Calculated distance to the site's neighbours, maximum atomic spin moment, maximum gap near the Fermi level and change in volume per atom for point defects in crystals that contain oxygen

This table gathers the distance to the site's neighbours, maximum atomic spin moment, maximum gap near the Fermi level and change in volume per atom of 9 point defects in crystals that contain oxygen, all computed at the r2SCAN+D3(BJ) level with VASP.

| crystal | crystal structure | defect | mean distance to neighbours (Å) | max. spin moment of an atom (μB) | max. gap near the Fermi level (eV) | change in volume (%) |
|---|---|---|---|---|---|---|
| InBrO | Pmmn | 12.5% S | 2.58 | 0.545 | 1.319 | -0.783 |
| MgSnO2 | Pm | In-doped, cell of 24 atoms | 2.29 | 0.226 | 0.895 | -0.286 |
| AlClO | Pmmn | F-doped, cell of 24 atoms | 2.23 | 0.124 | 3.158 | 3.164 |
| ZrO2 | CdI2 type | 5.56% N | 2.19 | 0.548 | 2.103 | 0.156 |
| Mg2H2O3 | P-3m1 | N-doped, cell of 28 atoms | 2.16 | 0.566 | 2.417 | 2.017 |
| PbO | P4/nmm | 6.25% Ag | 2.12 | 0.406 | 0.657 | -0.248 |
| SiO2 | I4/mcm | Sb-doped, cell of 24 atoms | 2.02 | 0.283 | 2.985 | 3.822 |
| CrO3 | Ama2 | 12.5% Ta | 1.87 | 0.614 | 1.554 | 0.850 |
| CaH2O2 | P-3m1 | P-doped, cell of 30 atoms | 1.40 | 0.384 | 2.840 | 12.980 |

A larger change in volume per atom usually goes along with a larger maximum gap near the Fermi level, although the pattern is not strict. One departure from the rule concerns PbO with 6.25% Ag and InBrO with 12.5% S. Although PbO with 6.25% Ag has the larger change in volume per atom (-0.248 %, compared with -0.783 %), its maximum gap near the Fermi level of 0.657 eV is smaller than the 1.319 eV of InBrO with 12.5% S. P-doped CaH2O2 and F-doped AlClO form another exception: P-doped CaH2O2 has the larger change in volume per atom (12.980 % against 3.164 %), yet its maximum gap near the Fermi level of 2.840 eV is smaller than the 3.158 eV of F-doped AlClO.